# Crystals that contain scandium: density, minimum optical phonon frequency and maximum zone-centre phonon frequency without LO shift

This memo covers 9 crystals that contain scandium. For each, density, minimum optical phonon frequency and maximum zone-centre phonon frequency without LO shift were calculated with PBE, using GPAW.

| crystal | structure | density (g/cm³) | min. optical phonon at Γ (cm⁻¹) | max. phonon at Γ, no LO shift (cm⁻¹) |
|---|---|---|---|---|
| Sc2SO2 | I4/mmm | 3.6 | −91.46 | 611.0 |
| YScN2 | R3m | 4.1 | 114.94 | 581.4 |
| Ba2ScAsC | P-6m2 | 4.4 | 12.36 | 259.6 |
| ScCuTeO | Pmm2 | 5.6 | 46.94 | 395.5 |
| ScGa3 | Cu3Au type | 6.0 | 128.55 | 238.7 |
| Sc2BeP2S | P-6m2 | 2.5 | 37.45 | 908.6 |
| Sc2BeP2Te | P-6m2 | 3.3 | 61.72 | 886.5 |
| Sc3AlSi | Pm-3m | 2.6 | 54.00 | 469.5 |
| Sc3SnB | Pm-3m | 4.4 | 123.10 | 480.8 |

The density of ScGa3 is the highest in the set (6.0 g/cm³). The density of Sc2BeP2S is the lowest (2.5 g/cm³). The trend is negative. Crystals whose maximum zone-centre phonon frequency without LO shift is higher usually show a lower density. Sc2SO2 and Sc3AlSi go against this. Sc2SO2 has the higher maximum zone-centre phonon frequency without LO shift (611.0 cm⁻¹ against 469.5 cm⁻¹), yet its density is higher: 3.6 g/cm³ against 2.6 g/cm³.

The table lists imaginary frequencies as negative numbers. If one appears, the structure is not stable in this form.